Crystals that contain scandium and their minimum direct gap, bulk modulus and shear modulus

Calculated values of minimum direct gap, bulk modulus and shear modulus are reported here for 8 crystals that contain scandium. They were obtained with SIESTA at the AM05 level.

```json
[
  {"crystal": "Rb2ScInSe4 (I-42m)", "minimum direct gap (eV)": 2.23, "bulk modulus (GPa)": 20, "shear modulus (GPa)": 11.13},
  {"crystal": "KMgScN2 (P-4m2)", "minimum direct gap (eV)": 2.52, "bulk modulus (GPa)": 50, "shear modulus (GPa)": 22.74},
  {"crystal": "Sc2SeO2 (I4/mmm)", "minimum direct gap (eV)": 2.00, "bulk modulus (GPa)": 101, "shear modulus (GPa)": 33.40},
  {"crystal": "Ba2ScTaO6 (P4/mmm)", "minimum direct gap (eV)": 1.14, "bulk modulus (GPa)": 159, "shear modulus (GPa)": 104.49},
  {"crystal": "ScN (P6_3/mmc)", "minimum direct gap (eV)": 1.05, "bulk modulus (GPa)": 171, "shear modulus (GPa)": 73.39},
  {"crystal": "ScGaN2 (R-3m)", "minimum direct gap (eV)": 2.85, "bulk modulus (GPa)": 213, "shear modulus (GPa)": 112.70},
  {"crystal": "ScAlN2 (P4/mmm)", "minimum direct gap (eV)": 0.57, "bulk modulus (GPa)": 223, "shear modulus (GPa)": 179.63},
  {"crystal": "ScAlN2 (R-3m)", "minimum direct gap (eV)": 2.51, "bulk modulus (GPa)": 227, "shear modulus (GPa)": 166.19}
]
```

Across the table, the bulk modulus is highest for ScAlN2 (R-3m) (227 GPa) and lowest for Rb2ScInSe4 (20 GPa). As a rule, though not in every case, the bulk modulus is higher for crystals whose shear modulus is higher. The trend does not hold for Ba2ScTaO6 and ScN. The shear modulus is higher for Ba2ScTaO6 (104.49 GPa) than for ScN (73.39 GPa), but the bulk modulus of Ba2ScTaO6, 159 GPa, is lower than the 171 GPa of ScN. The 5 crystals that contain nitrogen have a mean bulk modulus of 177 GPa, compared with 93 GPa for the remainder.